## The mean nearest-neighbour distance and density of crystals of space group P4/mmm

We collect here the mean nearest-neighbour distance and density of 11 crystals of space group P4/mmm. SevenNet-l3i5+D3(BJ) calculations in SevenNet provide every value.

```
crystal	mean nearest-neighbour distance (Å)	density (g/cm³)
Ca2TiMnO6	2.053	4.17
RbHf2AlS6	2.500	4.42
NaScSn2O6	2.154	5.22
BaSrTi2O6	2.132	5.56
BaSrZr2O6	2.266	5.63
NaYSn2O6	2.166	5.69
NaLaSn2O6	2.183	6.15
Ba2TiSnO6	2.179	6.55
SrCaHf2O6	2.220	6.99
Sr2HfPbO6	2.240	7.43
LaLuAl2O6	2.000	7.47
```

The density varies from crystal to crystal without any evident link to the mean nearest-neighbour distance.

Some of these crystals exist only on paper, and calculations of this kind do not show whether all of them can be made.